### Crystals that contain gold and their formation energy and mean nearest-neighbour distance

This table covers formation energy and mean nearest-neighbour distance for 12 crystals that contain gold. The numbers come from calculations. They were run in UPET 0.3.1 with PET-OMat-S.

| crystal | formation energy (eV/atom) | mean nearest-neighbour distance (Å) |
|---|---|---|
| BaAu2Sn2 (P4/nmm) | -0.6235 | 2.97 |
| CsAu3S2 (P-3m1) | -0.5438 | 2.60 |
| SrAu2As2 (P4/nmm) | -0.5210 | 2.80 |
| SrAu5 (P6/mmm) | -0.4736 | 2.92 |
| AuPd2Sn2 (P3m1) | -0.3930 | 2.73 |
| BeAu2SnS4 (I-4) | -0.3040 | 2.27 |
| In7Au4Bi (Amm2) | -0.2161 | 2.88 |
| TiAu (WC type) | -0.1724 | 2.84 |
| CdAuSb (half-Heusler) | -0.0424 | 2.90 |
| Ga2AuBi3 (P6/mmm) | 0.0800 | 2.98 |
| Fe3CoAu2 (P3m1) | 0.2023 | 2.55 |
| LiAuPbN2 (P-4m2) | 0.7049 | 2.31 |

LiAuPbN2 has the highest formation energy in the table, at 0.7049 eV/atom. BaAu2Sn2 has the lowest, at -0.6235 eV/atom. In this set, the mean nearest-neighbour distance does not follow the formation energy in any clear way. Split the table into two groups. The 3 crystals that contain tin have a mean formation energy of -0.4402 eV/atom. The rest average -0.1091 eV/atom.